The table lists the band gaps of 9 crystals of three elements, calculated with HSE06+D3(BJ) in the unnamed plane-wave code. The structures had been relaxed with PBE before these calculations. Unlike the calculated columns, the mean atomic mass comes from the formula.

| crystal | band gap (eV) | mean atomic mass (u) |
|---|---|---|
| Na4LiF5 (I4/mmm) | 8.2 | 19.39 |
| ZnCdSe2 (R3m) | 1.6 | 83.93 |
| Al2GaP3 (Cmc2_1) | 2.5 | 36.10 |
| ScTaO4 (C2/c) | 5.4 | 48.32 |
| TiSiO4 (F-43m) | 5.7 | 23.32 |
| BaHfS3 (P6_3/mmc) | 0.9 | 82.40 |
| AlGa5P6 (P31m) | 2.2 | 46.79 |
| Ti2Si3C5 (P3m1) | 1.7 | 24.00 |
| AlInAs2 (R3m) | 0.9 | 72.91 |

In most cases, the larger the band gap, the lower the mean atomic mass. Compared with Ti2Si3C5, ScTaO4 has a larger band gap (5.4 eV versus 1.7 eV) and yet a higher mean atomic mass (48.32 u versus 24.00 u).